# Calculated lattice parameter c, Fermi velocity and mean nearest-neighbour distance of crystals of space group P6/mmm

Calculations with PW91, performed in Quantum ESPRESSO 7.5, provide the lattice parameter c, Fermi velocity and mean nearest-neighbour distance of the 8 crystals of space group P6/mmm shown below. Unlike the other columns, the mean atomic mass is derived from the formula rather than from the calculations.

```
crystal,c (Å),mean atomic mass (u),mean Fermi velocity (×10⁵ m/s),mean nearest-neighbour distance (Å)
TaB2,3.332,67.52,8.57,2.006
BaC2,4.792,53.78,7.80,2.153
LaRu2,4.529,113.68,3.18,2.713
LaCu2,3.844,88.67,5.34,2.719
BaSi2,5.053,64.50,5.34,2.774
LaGa2,4.456,92.79,4.67,2.780
LaPd2,3.825,117.25,4.29,2.837
BaSb2,4.722,126.95,4.57,3.272
```

The highest Fermi velocity belongs to TaB2 (8.57 ×10⁵ m/s), the lowest to LaRu2 (3.18 ×10⁵ m/s). Across the table, the Fermi velocity is usually lower where the mean atomic mass is higher. Against this tendency, the Fermi velocity of BaSb2 is higher than that of LaRu2, 4.57 ×10⁵ m/s as opposed to 3.18 ×10⁵ m/s, even though BaSb2 has the higher mean atomic mass of the two (126.95 u as opposed to 113.68 u). A mean Fermi velocity of 4.37 ×10⁵ m/s is found for the 4 crystals that contain lanthanum, against 6.57 ×10⁵ m/s for all others in the table.